Each row is one of 11 crystals of three elements. The columns give the maximum zone-centre phonon frequency without LO shift and density. These were calculated in MACE 0.3.16 with MACE-MPA-0.

```
crystal,structure,"max. phonon at Γ, no LO shift (cm⁻¹)",density (g/cm³)
Al2CO,I-42d,815.13,2.96
Si3N2O3,Cmc2_1,1006.92,3.53
Y2Sc5N7,C2/m,636.20,4.74
Sr2PdO3,Immm,522.26,5.84
Al2CuAg,P3m1,285.18,6.04
RuMoSi4,Cmme,352.78,6.53
La3InO,Pm-3m,242.85,7.00
Pb2TeSe,P4mm,99.72,7.73
PdPtS2,P-3m1,218.79,8.98
AgAuPb3,C2,106.84,11.46
Ag3Pt3Si2,Pmmm,200.83,12.70
```

The density and the maximum zone-centre phonon frequency without LO shift tend to move in opposite directions. A higher density mostly goes with a lower maximum zone-centre phonon frequency without LO shift. The tendency does not hold for Ag3Pt3Si2 and Pb2TeSe. The density of Ag3Pt3Si2 is higher (12.70 g/cm³, against 7.73 g/cm³ for Pb2TeSe). Its maximum zone-centre phonon frequency without LO shift is higher (200.83 cm⁻¹, against 99.72 cm⁻¹). The density is highest for Ag3Pt3Si2 (12.70 g/cm³) and lowest for Al2CO (2.96 g/cm³). Among the crystals, 3 contain silver. On average, their density is 10.07 g/cm³. The remaining crystals average 5.91 g/cm³.